I ran PBE calculations in the unnamed plane-wave code for 12 crystals of three elements, and the table gives their volume per atom and minimum optical phonon frequency.

```
crystal          structure  volume per atom (Å³)  min. optical phonon at Γ (cm⁻¹)
CoWSi4              P4/mmm                14.225                            154.3
YAlO3                 Pnma                10.444                            122.8
CoNi3Si8              Pmmm                13.199                            116.4
Fe4Co3Ni            I4/mmm                11.536                            113.2
LaPO4             I4_1/amd                14.093                            110.7
BaEuSi4              P-3m1                23.120                             74.4
TiSi2O6                 C2                15.328                             71.6
CdHg5Te6                Pm                36.726                             18.4
RbYAg8                C2/m                23.380                             17.7
TaVO4                P-4m2                10.218                           -112.7
Ta3NbO8             P4/mmm                10.474                           -168.2
AlRuO3    cubic perovskite                10.171                           -220.7
```

- In this table, the minimum optical phonon frequency and the volume per atom show no clear relation.
- In this set, CoWSi4 has the highest minimum optical phonon frequency and AlRuO3 the lowest minimum optical phonon frequency, with values of 154.3 cm⁻¹ and -220.7 cm⁻¹.
- The 3 crystals that contain cobalt have a mean minimum optical phonon frequency of 128.0 cm⁻¹, the others a mean of -9.6 cm⁻¹.

Where the table shows a negative frequency, I read it as an imaginary one. It tells me that the structure, as built, is not stable.